## Computed formation energy and density of states near the Fermi level across crystals of space group P3m1

For 10 crystals of space group P3m1 I computed the formation energy and density of states near the Fermi level with rev-vdW-DF2 in VASP, and the results are collected in the table below. Calculations like these do not tell us whether all of these crystals can actually be made, and some of them exist only on paper.

```
crystal    formation energy (eV/atom)  DOS within 0.2 eV of the Fermi level (states/eV per atom)
MoSnTe3Se                       -0.12                                                       0.36
PtTeSe                          -0.37                                                       0.34
Ti2TeSe3                        -0.92                                                       0.51
GeSnPb2C2                        1.04                                                       0.22
Ga2BSbN2                        -0.06                                                       0.15
ZrWSnSe6                        -0.59                                                       0.24
ZnSiGe2O5                       -1.45                                                       0.12
TiPbSe2S2                       -0.62                                                       0.32
VPt2Se3S3                       -0.51                                                       0.29
HfWTeS3                         -0.91                                                       0.56
```

The density of states near the Fermi level spans from 0.12 states/eV per atom for ZnSiGe2O5 up to 0.56 states/eV per atom for HfWTeS3. The density of states near the Fermi level does not follow the formation energy in any clear way in this set.